This page gathers volume per atom, density and band gap for 10 crystals of space group P2/m. None of these numbers are measured. They come from PBE+D3 calculations run in CP2K 2026.2.

```
crystal     volume per atom (Å³)  density (g/cm³)  band gap (eV)
LiAg2                       15.7             7.86           0.00
BaSrBi4O12                  17.6             6.55           1.13
GeSn3Se8                    26.0             5.64           0.16
AlGaCu2O4                   10.7             5.58           1.19
BaSrAs4O12                  13.7             4.82           2.86
Si3GeO8                      8.4             4.70           3.43
LiGaSeS                     17.8             4.38           0.80
Al5In                       17.9             3.87           0.00
NaGaH4O4                     9.2             2.91           2.93
MgAl5                       16.8             2.62           0.00
```

LiAg2 comes out on top in density, at 7.86 g/cm³, while MgAl5 sits at the bottom with 2.62 g/cm³. In this table there is no clear relation between density and volume per atom. A useful relation to keep in mind: density (g/cm³) = 1.6605 × mean atomic mass (u) / volume per atom (Å³). The density of GeSn3Se8 (5.64 g/cm³) is very close to that of AlGaCu2O4 (5.58 g/cm³). Their volume per atom, 26.0 Å³ and 10.7 Å³, is clearly different.

Compared with measurements, band gaps from PBE+D3 are usually too small.